### Minimum direct gaps of crystals of space group R3m

The minimum direct gaps in the following table were computed in VASP 6.6.1 with rSCAN, for 12 crystals of space group R3m. The crystal structures were relaxed beforehand with a different method, LDA. I added the mean atomic mass for comparison. It comes from the formula, not from the calculations.

```
crystal	minimum direct gap (eV)	mean atomic mass (u)
GaInAs2	0.25	84
CdPbSe2	1.86	119
CdPbS2	2.02	96
B2PN	1.63	17
MgZn3PbS5	1.41	59
CdPbTe2	1.69	144
Al3In2As5	1.21	69
Al3Ga2As5	1.69	60
ScNbCo2Bi2	1.27	112
ScNbCo2Sb2	1.36	83
MgZn3CdS5	2.34	49
Sc3AlInN5	2.06	35
```

Of all the crystals here, MgZn3CdS5 has the largest minimum direct gap (2.34 eV), while GaInAs2 has the smallest (0.25 eV). In this table, the mean atomic mass and the minimum direct gap are not related in any clear way. In the series CdPbS2 2.02 eV, CdPbSe2 1.86 eV, CdPbTe2 1.69 eV, only one element changes, moving down a group of the periodic table, and the minimum direct gap falls at every step. The 3 crystals that contain arsenic have a mean minimum direct gap of 1.05 eV, the others one of 1.74 eV. Calculations of this kind don't show whether all of these crystals can be made, and some of them exist only on paper.